Results for crystals of the CsCl type: density and volume per atom

For 9 crystals of the CsCl type, the density and volume per atom were calculated with the unnamed plane-wave code at the LDA level. The results are given in the table. The mean atomic mass is not a result of the calculations but follows directly from the chemical formula.

| crystal | density (g/cm³) | volume per atom (Å³) | mean atomic mass (u) |
|---|---|---|---|
| RbAu | 7.9 | 29.7 | 141.22 |
| KIr | 9.4 | 20.5 | 115.66 |
| ZrOs | 14.0 | 16.8 | 140.73 |
| LiHg | 10.5 | 16.4 | 103.77 |
| HfOs | 18.7 | 16.4 | 184.36 |
| TiAu | 12.5 | 16.3 | 122.42 |
| TiOs | 14.1 | 14.1 | 119.05 |
| TiCo | 7.2 | 12.2 | 53.40 |
| FeO | 7.0 | 8.6 | 35.92 |

A tendency is observed for the mean atomic mass to be higher where the density is higher. A departure from this tendency is seen for TiOs and RbAu. Although the density of TiOs (14.1 g/cm³) is higher than that of RbAu (7.9 g/cm³), its mean atomic mass is lower, at 119.05 u against 141.22 u. Heavier atoms and a lower density are both found for RbAu relative to TiOs. The explanation lies in the room the atoms take up: a volume per atom of 29.7 Å³ is obtained for RbAu, compared with 14.1 Å³ for TiOs. With density given by mean atomic mass over volume per atom, the volume difference determines the order. Descending one group in the series TiOs 14.1 g/cm³, ZrOs 14.0 g/cm³, HfOs 18.7 g/cm³, with all other elements unchanged, the density is not altered in a consistent direction. Averaged over the 3 crystals that contain osmium, the density is 15.6 g/cm³. For the remaining crystals, the average is 9.1 g/cm³. The highest density in the table is found for HfOs (18.7 g/cm³), and the lowest for FeO (7.0 g/cm³).

Slightly too small volumes, and hence slightly too high densities, are usually obtained with LDA.